For 8 crystals of space group I-4m2, the table gives the volume per atom and band gap as calculated with PBEsol in the unnamed plane-wave code. The column of mean atomic mass needs no calculation. We read it off the formula.

| crystal | mean atomic mass (u) | volume per atom (Å³) | band gap (eV) |
|---|---|---|---|
| Hg5TeSe4 | 144.6 | 29.9 | 0.00 |
| TiGaAgRu | 81.6 | 14.8 | 0.00 |
| CsTlOs4O12 | 71.7 | 14.3 | 0.00 |
| HfTi2MoN4 | 53.3 | 10.0 | 0.00 |
| LuTaSi2O8 | 45.0 | 10.8 | 3.56 |
| Sc2Ga2SbN5 | 42.1 | 13.8 | 0.27 |
| YSc2Ga2N5 | 38.8 | 13.7 | 1.88 |
| TiSi4C5 | 22.0 | 10.8 | 0.90 |

On the whole, the crystals with the higher mean atomic mass have the smaller band gap. The tendency fails for LuTaSi2O8 against TiSi4C5: the mean atomic mass of LuTaSi2O8 is higher (45.0 u versus 22.0 u), and still its band gap is larger (3.56 eV versus 0.90 eV).